**Results for elemental crystals, bulk modulus and mean nearest-neighbour distance**

What follows is a table of bulk modulus and mean nearest-neighbour distance for 12 elemental crystals, computed with vdW-DF-cx in SIESTA.

\begin{tabular}{lrrr}
\hline
crystal & structure & bulk modulus (GPa) & mean nearest-neighbour distance (Å) \\
\hline
In & bcc & 38 & 3.2658 \\
Sn & P6\_3/mmc & 41 & 2.8527 \\
Sb & Pm-3m & 62 & 3.0852 \\
Ta & bcc & 209 & 2.8491 \\
Al & fcc & 83 & 2.8520 \\
Ir & fcc & 373 & 2.7177 \\
Sn & Pm-3m & 54 & 3.0685 \\
S & Cmmm & 92 & 2.5666 \\
Nb & bcc & 186 & 2.8416 \\
Bi & Pm-3m & 52 & 3.2357 \\
Au & bcc & 162 & 2.8334 \\
Te & P3\_221 & 37 & 2.9811 \\
\hline
\end{tabular}

There is a tendency for bulk modulus and mean nearest-neighbour distance to move in opposite directions: where the bulk modulus is higher, the mean nearest-neighbour distance is usually smaller. Against the tendency, Sb and Sn (P6_3/mmc) stand the other way round in mean nearest-neighbour distance: Sb has the higher bulk modulus (62 GPa vs. 41 GPa), but a mean nearest-neighbour distance of 3.0852 Å, which is larger than 2.8527 Å. Another case that goes against the trend is Ta versus S. Ta has the higher bulk modulus (209 GPa against 92 GPa), yet its mean nearest-neighbour distance of 2.8491 Å is larger than the 2.5666 Å of S.